**Crystals of two elements: calculated bulk modulus, density and mean nearest-neighbour distance**

Table 1 lists the bulk modulus, density and mean nearest-neighbour distance of 14 crystals of two elements. I calculated all values with PBE+D3(BJ) in SIESTA.

```
crystal             bulk modulus (GPa)  density (g/cm³)  mean nearest-neighbour distance (Å)
CdSe (wurtzite)                     51              5.5                                2.665
CdO (rock salt)                    140              8.0                                2.370
AlP (zinc blende)                   86              2.3                                2.370
KCl (rock salt)                     22              2.0                                3.136
LiBr (rock salt)                    32              3.6                                2.705
MgO (rock salt)                    155              3.5                                2.116
InSb (zinc blende)                  44              5.5                                2.847
KBr (rock salt)                     18              2.8                                3.269
CdSe (P3_221)                       28              6.8                                2.648
GaSb (zinc blende)                  48              5.4                                2.672
LiBr (NiAs type)                    32              3.6                                2.704
LiBr (wurtzite)                     22              2.9                                2.515
MgSe (wurtzite)                     50              3.2                                2.578
InAs (wurtzite)                     53              5.5                                2.654
```

The bulk modulus and the mean nearest-neighbour distance broadly run against each other in this table. A higher bulk modulus usually comes with a smaller mean nearest-neighbour distance. This does not hold for GaSb and LiBr (wurtzite). Although GaSb has the higher bulk modulus (48 GPa against 22 GPa), its mean nearest-neighbour distance (2.672 Å) is larger than that of LiBr (wurtzite) (2.515 Å). The comparison of InSb with CdSe (P3_221) runs against the tendency too: the bulk modulus is higher for InSb (44 GPa) than for CdSe (P3_221) (28 GPa), but the mean nearest-neighbour distance of InSb (2.847 Å) is larger than the 2.648 Å I calculate for CdSe (P3_221). The calculated bulk modulus is lowest for KBr, with 18 GPa, and highest for MgO, with 155 GPa. The 4 crystals that contain bromine have a mean bulk modulus of 26 GPa, compared with 68 GPa for the remaining ones.